# Exercise: elastic constant C12, transverse speed of sound, elastic constant C13 and minimum optical phonon frequency for a set of crystals that contain cerium

In the table, 8 crystals that contain cerium appear with their elastic constant C12, transverse speed of sound, elastic constant C13 and minimum optical phonon frequency. Each value was calculated with SevenNet-l3i5 in SevenNet 0.13.0.

```
crystal    structure  C12 (GPa)  transverse speed of sound (km/s)  C13 (GPa)  min. optical phonon at Γ (cm⁻¹)
Ce2CuO4       I4/mmm     138.68                             2.424         54                            94.53
CeNO4       I4_1/amd       6.25                             2.345         76                            91.56
Ce2SnO6        P-3m1     137.48                             2.889        154                            78.54
Ce3ZrO8       P4/mmm     177.20                             3.339        104                            50.12
KCeRu2O6      P4/mmm     104.12                             2.848        164                           -38.03
Ba2CeNbO6     P4/mmm      71.94                             3.088         67                          -113.13
Ce2TiAlO6     P4/mmm     123.72                             3.779        119                          -130.66
Ce2TiO6        P-3m1     143.76                             3.286        145                          -243.33
```

The highest transverse speed of sound in the table belonged to Ce2TiAlO6, at 3.779 km/s, while CeNO4 had the lowest transverse speed of sound, at 2.345 km/s. On the whole, the transverse speed of sound was lower where the minimum optical phonon frequency was higher. This did not hold for Ce3ZrO8 and Ba2CeNbO6. Although the minimum optical phonon frequency was higher for Ce3ZrO8 (50.12 cm⁻¹) than for Ba2CeNbO6 (-113.13 cm⁻¹), the transverse speed of sound of Ce3ZrO8 (3.339 km/s) was higher than that of Ba2CeNbO6 (3.088 km/s). We read each negative entry in the phonon table as an imaginary frequency. Such a frequency meant that the structure, as it was built, was not stable.